For 8 crystals that contain zinc, the table gives the effective electron mass and band gap as calculated with MGGAC in VASP. Prior to these calculations, the structures were relaxed with r2SCAN. Mean atomic masses are obtained from the formulas alone and are not results of the calculations.

| crystal | structure | electron mass (mₑ) | mean atomic mass (u) | band gap (eV) |
|---|---|---|---|---|
| ZnGeN2 | R-3m | 0.3 | 41.51 | 1.8 |
| ZnSiSbAs | I2_12_12_1 | 0.2 | 72.54 | 1.3 |
| Zn3Te2S | P3m1 | 0.2 | 80.57 | 1.4 |
| ZnAlAsS | R3m | 0.2 | 49.84 | 2.5 |
| Zn2AlAgS4 | I-42m | 0.2 | 49.23 | 2.9 |
| Zn2SiSnO6 | R3 | 0.3 | 37.35 | 3.2 |
| ZnSiN2 | R-3m | 0.4 | 30.37 | 3.4 |
| Zn2AlAgSe2S2 | Fmm2 | 0.2 | 60.96 | 2.6 |

The band gap ranges from 1.3 eV for ZnSiSbAs to 3.4 eV for ZnSiN2. Where the band gap is larger, the mean atomic mass is mostly lower. Against this tendency, Zn2AlAgSe2S2 has a larger band gap than ZnGeN2 (2.6 eV and 1.8 eV) and still a higher mean atomic mass (60.96 u and 41.51 u).